The data set covers 14 crystals that contain fluorine. Their band gaps are computed values, from PW91 calculations run in FLEUR MaX-R8.1. All structures were relaxed with PBEsol in an earlier step, and were not relaxed again for these calculations. The column giving mean atomic mass is obtained from each formula and is not an outcome of the calculations.

| crystal | structure | mean atomic mass (u) | band gap (eV) |
|---|---|---|---|
| RbYF4 | R-3m | 41.73 | 7.260 |
| BaF2 | Pnma | 58.44 | 7.177 |
| SrCaF4 | P4/mmm | 33.95 | 7.082 |
| RbY2AgF8 | P2/m | 43.59 | 3.082 |
| BaLiTeF | P4/nmm | 72.72 | 2.668 |
| YAgF4 | R-3m | 45.46 | 2.329 |
| NiF2 | rutile | 32.23 | 1.420 |
| CoF2 | rutile | 32.31 | 0.502 |
| Cu2PF | R-3m | 44.27 | 0.000 |
| Li2F | CdI2 type | 10.96 | 0.000 |
| LiAgF | C2/m | 44.60 | 0.000 |
| LiAgF | P2/m | 44.60 | 0.000 |
| Cd2NF | R-3m | 64.46 | 0.000 |
| NbSF2 | P4/mmm | 40.74 | 0.000 |

Across these entries, mean atomic mass does not follow band gap in any obvious way. Taking only the 3 crystals that contain yttrium, the mean band gap comes to 4.224 eV. The other crystals give a mean of 1.714 eV.